**Mean nearest-neighbour distance, density, minimum optical phonon frequency and maximum zone-centre phonon frequency without LO shift: calculated values for crystals that contain thallium**

Below are the mean nearest-neighbour distance, density, minimum optical phonon frequency and maximum zone-centre phonon frequency without LO shift of 7 crystals that contain thallium. Each value was computed with WC in SIESTA 5.4.2.

<table>
<tr><th>crystal</th><th>mean nearest-neighbour distance (Å)</th><th>density (g/cm³)</th><th>min. optical phonon at Γ (cm⁻¹)</th><th>max. phonon at Γ, no LO shift (cm⁻¹)</th></tr>
<tr><td>YTlS2 (R-3m)</td><td>2.8399</td><td>5.92</td><td>57.78</td><td>271</td></tr>
<tr><td>RbTlTe2 (P6_3/mmc)</td><td>3.2245</td><td>6.16</td><td>23.00</td><td>123</td></tr>
<tr><td>Tl2BrCl (R-3m)</td><td>3.2014</td><td>6.48</td><td>39.77</td><td>132</td></tr>
<tr><td>CsHfTlF6 (P3m1)</td><td>2.1987</td><td>6.66</td><td>33.84</td><td>586</td></tr>
<tr><td>InTlS2 (P6_3/mmc)</td><td>2.7796</td><td>6.73</td><td>35.93</td><td>283</td></tr>
<tr><td>TlCuTe2 (P-4m2)</td><td>2.6681</td><td>6.87</td><td>36.17</td><td>178</td></tr>
<tr><td>MnTlNi2 (Heusler)</td><td>2.6133</td><td>11.38</td><td>165.44</td><td>209</td></tr>
</table>

The mean nearest-neighbour distance ranges from 2.1987 Å for CsHfTlF6 to 3.2245 Å for RbTlTe2. There is a general tendency for the maximum zone-centre phonon frequency without LO shift to be lower where the mean nearest-neighbour distance is larger.

Compare YTlS2 (mean nearest-neighbour distance 2.8399 Å, maximum zone-centre phonon frequency without LO shift 271 cm⁻¹) with TlCuTe2 (mean nearest-neighbour distance 2.6681 Å, maximum zone-centre phonon frequency without LO shift 178 cm⁻¹). The mean nearest-neighbour distance is larger for YTlS2, but the maximum zone-centre phonon frequency without LO shift is higher, contrary to the tendency. The tendency is also broken by InTlS2 and MnTlNi2. Although the mean nearest-neighbour distance of InTlS2 is larger, at 2.7796 Å against 2.6133 Å, its maximum zone-centre phonon frequency without LO shift of 283 cm⁻¹ is higher than the 209 cm⁻¹ of MnTlNi2.